**Calculated values: density of states near the Fermi level, defect formation energy, outward shift of the neighbours and maximum shift of a host atom of point defects in crystals that contain phosphorus**

We calculated the density of states near the Fermi level, defect formation energy, outward shift of the neighbours and maximum shift of a host atom of 8 point defects in crystals that contain phosphorus with r2SCAN+rVV10 in the unnamed code. The table collects the results.

```json
[
  {"crystal": "InBP2", "crystal structure": "P3m1", "defect": "In-on-B antisite, cell of 36 atoms", "DOS within 0.4 eV of the Fermi level (states/eV per atom)": 0.081, "defect formation energy (eV)": -1.20, "mean outward shift of neighbours (Å)": 0.386, "max. shift of a host atom (Å)": 0.46},
  {"crystal": "CaCuP", "crystal structure": "P6_3/mmc", "defect": "P vacancy, cell of 23 atoms", "DOS within 0.4 eV of the Fermi level (states/eV per atom)": 0.292, "defect formation energy (eV)": 4.34, "mean outward shift of neighbours (Å)": 0.119, "max. shift of a host atom (Å)": 0.12},
  {"crystal": "Sc7P3", "crystal structure": "P6_3mc", "defect": "Sc vacancy (site 1 of 3), cell of 39 atoms", "DOS within 0.4 eV of the Fermi level (states/eV per atom)": 0.869, "defect formation energy (eV)": 2.77, "mean outward shift of neighbours (Å)": 0.019, "max. shift of a host atom (Å)": 0.36},
  {"crystal": "TaNbAsP", "crystal structure": "Imm2", "defect": "P vacancy, cell of 35 atoms", "DOS within 0.4 eV of the Fermi level (states/eV per atom)": 0.280, "defect formation energy (eV)": 4.78, "mean outward shift of neighbours (Å)": 0.019, "max. shift of a host atom (Å)": 0.06},
  {"crystal": "SrCaCu2P2", "crystal structure": "P-3m1", "defect": "Ca vacancy, cell of 23 atoms", "DOS within 0.4 eV of the Fermi level (states/eV per atom)": 0.208, "defect formation energy (eV)": 3.92, "mean outward shift of neighbours (Å)": -0.031, "max. shift of a host atom (Å)": 0.09},
  {"crystal": "MoP", "crystal structure": "WC type", "defect": "Mo vacancy, cell of 35 atoms", "DOS within 0.4 eV of the Fermi level (states/eV per atom)": 0.378, "defect formation energy (eV)": 0.99, "mean outward shift of neighbours (Å)": -0.037, "max. shift of a host atom (Å)": 0.05},
  {"crystal": "LiNi2P2", "crystal structure": "I4/mmm", "defect": "Ni vacancy, cell of 24 atoms", "DOS within 0.4 eV of the Fermi level (states/eV per atom)": 0.494, "defect formation energy (eV)": 1.29, "mean outward shift of neighbours (Å)": -0.048, "max. shift of a host atom (Å)": 0.06},
  {"crystal": "V5P3N", "crystal structure": "P6_3/mcm", "defect": "V vacancy (8-fold site), cell of 35 atoms", "DOS within 0.4 eV of the Fermi level (states/eV per atom)": 0.747, "defect formation energy (eV)": 0.65, "mean outward shift of neighbours (Å)": -0.078, "max. shift of a host atom (Å)": 0.10}
]
```

Of all entries, the P vacancy in TaNbAsP has the highest defect formation energy and the In-on-B antisite in InBP2 the lowest defect formation energy, with 4.78 eV and -1.20 eV. No clear relation between defect formation energy and maximum shift of a host atom appears in these data. Defect energies are for neutral defects, with atoms exchanged with the pure elements.